For 8 crystals of space group R-3 that contain tin, I calculated the band gaps with PBE in VASP 6.6.1, and the results are in the table below. The average atomic mass column needs no calculation beyond the formula itself.

```json
[
  {"crystal": "SnF3", "band gap (eV)": 2.9, "mean atomic mass (u)": 43.93},
  {"crystal": "SnH", "band gap (eV)": 1.6, "mean atomic mass (u)": 59.86},
  {"crystal": "HfSn2Se6", "band gap (eV)": 0.3, "mean atomic mass (u)": 98.86},
  {"crystal": "Hf2SnSe6", "band gap (eV)": 0.2, "mean atomic mass (u)": 105.50},
  {"crystal": "W6Sn", "band gap (eV)": 0.0, "mean atomic mass (u)": 174.54},
  {"crystal": "Sn", "band gap (eV)": 0.0, "mean atomic mass (u)": 118.71},
  {"crystal": "MgSn6N", "band gap (eV)": 0.0, "mean atomic mass (u)": 93.82},
  {"crystal": "Hf2SnTe6", "band gap (eV)": 0.0, "mean atomic mass (u)": 137.92}
]
```

There is a tendency for a larger band gap to come with a lower mean atomic mass. Hf2SnSe6 doesn't follow this. Its band gap is larger than that of MgSn6N (0.2 eV against 0.0 eV), yet its mean atomic mass, 105.50 u, is higher than the 93.82 u of MgSn6N.